The table lists the surface energy, work function and density of states near the Fermi level of 12 films that contain silver, calculated with PBE in GPAW 26.7.0.

| crystal | crystal structure | film | surface energy (J/m²) | work function (eV) | DOS within 0.2 eV of the Fermi level (states/eV per atom) |
|---|---|---|---|---|---|
| AgAu5(100) | C2/m | 14.3 Å | 0.654 | 5.099 | 0.3 |
| CuAgAu2Sn2(100) | Immm | 8.1 Å | 0.622 | 4.383 | 0.3 |
| AgSe(110) | zinc blende | 14.8 Å | 0.249 | 5.769 | 1.0 |
| LiAgH3(11-20) | R3c | 10.0 Å | 0.229 | 4.346 | 0.1 |
| Ti3Ag(111) | Cu3Au type | 4.7 Å | 1.636 | 4.139 | 1.6 |
| Ag3As(0001) | P6_3/mmc | 9.6 Å | 0.589 | 4.490 | 0.5 |
| AgSnTeSe(11-20) | R3m | 4.2 Å | 0.222 | 4.918 | 0.6 |
| YInAg(110) | I4mm | 7.4 Å | 0.697 | 3.461 | 0.7 |
| CuAgO2(010) | C2/m | 5.7 Å | 1.006 | 5.785 | 0.7 |
| Al2CuAg2(010) | Immm | 3.9 Å | 1.062 | 4.083 | 0.5 |
| InAg3(11-20) | P-6m2 | 9.2 Å | 0.557 | 4.064 | 0.3 |
| Ag3Sn(100) | Pmmn | 12.2 Å | 0.576 | 4.402 | 0.3 |

No clear relation between the surface energy and the work function appeared in this table.